Films with (100) faces: mean nearest-neighbour distance and surface energy

Each row is one of 17 films with (100) faces. The columns give the mean nearest-neighbour distance and surface energy. These were calculated in UPET 0.3.1 with PET-OMat-S.

| crystal | crystal structure | film | mean nearest-neighbour distance (Å) | surface energy (J/m²) |
|---|---|---|---|---|
| In2O3(100) | Pbcn | 15.9 Å | 2.14 | 0.999 |
| Al2W(100) | Cmmm | 7.3 Å | 2.66 | 1.651 |
| WO3(100) | P4/ncc | 7.9 Å | 1.84 | 0.916 |
| TiNi4W(100) | C2/m | 11.7 Å | 2.53 | 2.440 |
| YRh2Si2(100) | I4/mmm | 8.0 Å | 2.50 | 1.839 |
| ZrFePdSi2(100) | I-4m2 | 3.9 Å | 2.33 | 1.814 |
| Si3C(100) | Pmn2_1 | 5.0 Å | 1.82 | 1.365 |
| TiNiGe(100) | Pnma | 6.2 Å | 2.37 | 1.914 |
| AlCu8(100) | I4/mmm | 7.6 Å | 2.50 | 1.665 |
| BaCoCuAs2(100) | I-4m2 | 6.2 Å | 2.52 | 0.625 |
| In3Sb2As(100) | I-4m2 | 6.9 Å | 2.78 | 0.389 |
| Sr2ZrSnO6(100) | P4/mbm | 5.8 Å | 2.11 | 0.861 |
| TiTaSi4(100) | Pmma | 5.3 Å | 2.49 | 1.627 |
| TiGaSb(100) | Fdd2 | 7.9 Å | 2.70 | 1.087 |
| Cu2SnTe3(100) | Imm2 | 8.6 Å | 2.59 | 0.286 |
| Cu3Ge(100) | Pmmn | 10.4 Å | 2.59 | 0.959 |
| PtGe(100) | Pnma | 11.6 Å | 2.50 | 1.132 |

The surface energy and the mean nearest-neighbour distance show no clear relation in this table. The mean nearest-neighbour distance ranges from 1.82 Å for Si3C(100) to 2.78 Å for In3Sb2As(100).